The table lists the energy above the bulk, effective electron mass and mean nearest-neighbour distance of 12 sheets that contain gallium, calculated with r2SCAN+D3(BJ) in GPAW.

| crystal | form | energy above the bulk (J/m²) | electron mass (mₑ) | mean nearest-neighbour distance (Å) |
|---|---|---|---|---|
| GaTe | 3 layers | 0.2 | 0.263 | 2.544 |
| Ga2In2Se3S | single layer | 0.3 | 0.179 | 2.509 |
| Ga2TeSe | single layer | 0.3 | 0.170 | 2.497 |
| Ga3InSe4 | single layer | 0.3 | 0.178 | 2.476 |
| Ga2TeS | single layer | 0.3 | 0.213 | 2.464 |
| GaSe | 2 layers | 0.3 | 0.332 | 2.446 |
| GaInS2 | 2 layers | 0.3 | 0.220 | 2.432 |
| Ga4Se3S | 2 layers | 0.3 | 0.334 | 2.411 |
| Ga2SeS | 4 layers | 0.3 | 0.436 | 2.398 |
| Ga4SeS3 | 3 layers | 0.3 | 0.234 | 2.356 |
| GaTeCl | 2 layers | 0.2 | 0.308 | 2.340 |
| GaS | 4 layers | 0.3 | 0.477 | 2.336 |

The smallest effective electron mass in the table belonged to Ga2TeSe (0.170 mₑ), the largest to GaS (0.477 mₑ). Where the mean nearest-neighbour distance was larger, the effective electron mass was usually smaller. GaTe and Ga3InSe4 went against this. GaTe had the larger mean nearest-neighbour distance, 2.544 Å against 2.476 Å, but its effective electron mass, 0.263 mₑ, was larger than the 0.178 mₑ of Ga3InSe4.